Below are calculated values of the elastic constant C44, maximum zone-centre phonon frequency without LO shift and formation energy for 14 crystals of space group P4/mmm that contain iridium. The method throughout was PET-OMat-S, run in UPET.

<table>
<tr><th>crystal</th><th>C44 (GPa)</th><th>max. phonon at Γ, no LO shift (cm⁻¹)</th><th>formation energy (eV/atom)</th></tr>
<tr><td>Al4CuIr5</td><td>124.37</td><td>423.84</td><td>−0.7441</td></tr>
<tr><td>Al4CoNiIr2</td><td>123.13</td><td>448.83</td><td>−0.7674</td></tr>
<tr><td>Ga3Co2Ir</td><td>82.91</td><td>256.98</td><td>−0.3039</td></tr>
<tr><td>Al3Co2Ir</td><td>129.32</td><td>413.26</td><td>−0.7195</td></tr>
<tr><td>Co2NiIr</td><td>156.68</td><td>235.98</td><td>0.0582</td></tr>
<tr><td>Al3Cu2Ir</td><td>93.02</td><td>361.47</td><td>−0.4448</td></tr>
<tr><td>Co2NiPt4Ir</td><td>108.44</td><td>186.38</td><td>0.0936</td></tr>
<tr><td>Ti2CuIr</td><td>83.67</td><td>306.29</td><td>−0.4848</td></tr>
<tr><td>TiAl5Ir</td><td>67.34</td><td>362.01</td><td>−0.5511</td></tr>
<tr><td>Al4Ni2AgIr</td><td>85.96</td><td>341.47</td><td>−0.5163</td></tr>
<tr><td>AlRh2Ir</td><td>140.01</td><td>319.32</td><td>−0.4168</td></tr>
<tr><td>Al4Co2NiIr</td><td>125.81</td><td>420.12</td><td>−0.6848</td></tr>
<tr><td>Mn2PdIr</td><td>92.42</td><td>254.04</td><td>−0.1683</td></tr>
<tr><td>AlCo2Ir</td><td>170.71</td><td>314.49</td><td>−0.2187</td></tr>
</table>

By and large, the formation energy falls as the maximum zone-centre phonon frequency without LO shift rises. Crystals whose maximum zone-centre phonon frequency without LO shift is higher tend to have a formation energy that is lower. AlRh2Ir goes against this: its maximum zone-centre phonon frequency without LO shift is higher than that of Ti2CuIr (319.32 cm⁻¹ against 306.29 cm⁻¹), yet its formation energy is higher (−0.4168 eV/atom against −0.4848 eV/atom). The formation energy is highest for Co2NiPt4Ir (0.0936 eV/atom) and lowest for Al4CoNiIr2 (−0.7674 eV/atom).